Here you will find 13 point defects in crystals that contain silicon together with their maximum atomic spin moment and maximum gap near the Fermi level. Every value comes from a PW91 calculation run in SIESTA 5.4.2. Structure relaxation was done in an earlier step, using PBE.

| crystal | crystal structure | defect | max. spin moment of an atom (μB) | max. gap near the Fermi level (eV) |
|---|---|---|---|---|
| Y2Si2O7 | C2/m | Y vacancy, cell of 32 atoms | 0.34 | 4.955 |
| HfSiO4 | I4_1/amd | Si vacancy, cell of 35 atoms | 0.80 | 4.164 |
| ZrHfSi2O8 | I-4 | Zr vacancy, cell of 59 atoms | 0.46 | 3.545 |
| Hf2SiGeO8 | I-4 | Hf vacancy (site 2 of 2), cell of 23 atoms | 0.74 | 3.449 |
| Si3N4 | P31c | S-doped, cell of 28 atoms | 0.23 | 3.309 |
| SiGeO4 | C222_1 | 12.5% N | 0.76 | 2.530 |
| Zr2HfTiSi4O16 | C2 | Si vacancy (site 1 of 3), cell of 23 atoms | 0.68 | 2.150 |
| Mg2SiGeN4 | Pc | O-doped, cell of 32 atoms | 0.38 | 2.020 |
| Si5GeN8 | R-3m | Sb-doped, cell of 56 atoms | 0.22 | 1.899 |
| Si3GeSn2N8 | C2 | Al-doped, cell of 28 atoms | 0.22 | 1.518 |
| SnSiO4 | C222_1 | Si vacancy, cell of 23 atoms | 1.05 | 1.096 |
| SiC7 | P-42m | H interstitial, +0.8% biaxial strain in the (001) plane, cell of 33 atoms | 0.37 | 1.026 |
| SiSnC2 | P3m1 | 11.1% Bi | 0.35 | 0.740 |

Among the crystals in the table, the Y vacancy in Y2Si2O7 has the largest maximum gap near the Fermi level at 4.955 eV, and SiSnC2 with 11.1% Bi has the smallest at 0.740 eV. Knowing the maximum gap near the Fermi level of a crystal here tells you little about its maximum atomic spin moment.